For 8 crystals that contain mercury the table gives mean nearest-neighbour distance and density. The numbers were calculated with r2SCAN, run in GPAW 26.7.0. No calculation is needed for the mean atomic mass, since the formula fixes it.

```json
[
  {"crystal": "Li2HgSiTeSe3", "structure": "Cc", "mean atomic mass (u)": 75.88, "mean nearest-neighbour distance (Å)": 2.424, "density (g/cm³)": 4.83},
  {"crystal": "In2HgSe4", "structure": "I-4", "mean atomic mass (u)": 106.59, "mean nearest-neighbour distance (Å)": 2.618, "density (g/cm³)": 6.03},
  {"crystal": "Hg3Sb2P4", "structure": "P-43m", "mean atomic mass (u)": 107.69, "mean nearest-neighbour distance (Å)": 2.689, "density (g/cm³)": 6.68},
  {"crystal": "CdHg3S4", "structure": "P-43m", "mean atomic mass (u)": 105.30, "mean nearest-neighbour distance (Å)": 2.556, "density (g/cm³)": 6.71},
  {"crystal": "ZnCd2Hg3Te6", "structure": "P1", "mean atomic mass (u)": 138.13, "mean nearest-neighbour distance (Å)": 2.756, "density (g/cm³)": 6.74},
  {"crystal": "Hg6TeSeS4", "structure": "P3m1", "mean atomic mass (u)": 128.20, "mean nearest-neighbour distance (Å)": 2.605, "density (g/cm³)": 7.52},
  {"crystal": "Hg4TeSeS2", "structure": "P3m1", "mean atomic mass (u)": 134.13, "mean nearest-neighbour distance (Å)": 2.628, "density (g/cm³)": 7.58},
  {"crystal": "Hg4Te2SeS", "structure": "P-42m", "mean atomic mass (u)": 146.07, "mean nearest-neighbour distance (Å)": 2.682, "density (g/cm³)": 7.67}
]
```

ZnCd2Hg3Te6 has the largest mean nearest-neighbour distance in the table, 2.756 Å, while Li2HgSiTeSe3 has the smallest, 2.424 Å. Crystals with a higher mean atomic mass tend to have a larger mean nearest-neighbour distance as well, though not in every case. Hg4TeSeS2 breaks this: its mean atomic mass is higher than that of Hg3Sb2P4, 134.13 u against 107.69 u, yet its mean nearest-neighbour distance is smaller, 2.628 Å against 2.689 Å.